For this exercise I calculated the extinction coefficient at 589 nm and maximum zone-centre phonon frequency without LO shift of 8 crystals that contain bismuth with PBEsol, running VASP 6.6.1, and collected the results in the table below.

```
crystal     structure  extinction coefficient at 589 nm  max. phonon at Γ, no LO shift (cm⁻¹)
Li2TaBiO6          R3                             0.269                                   771
Ta2PbBi2O9     I4/mmm                             0.000                                   769
Ba2TaBiO6         R-3                             0.000                                   763
Ba2TaBiO6        C2/m                             0.000                                   761
Ba2BiSbO6         R-3                             0.000                                   665
CuSiBiS           R3m                             1.466                                   508
CaMg2BiN       P4/mmm                             1.367                                   373
ScAg2BiS4        P2/m                             1.945                                   271
```

Among the 5 crystals that contain oxygen, the extinction coefficient at 589 nm averages 0.054. The remaining crystals average 1.593. Crystals with a higher maximum zone-centre phonon frequency without LO shift mostly have a lower extinction coefficient at 589 nm. Among the exceptions I count Li2TaBiO6 and Ba2TaBiO6 (C2/m). Here the crystal with the higher maximum zone-centre phonon frequency without LO shift, Li2TaBiO6 (771 cm⁻¹ against 761 cm⁻¹), has the higher extinction coefficient at 589 nm (0.269 against 0.000).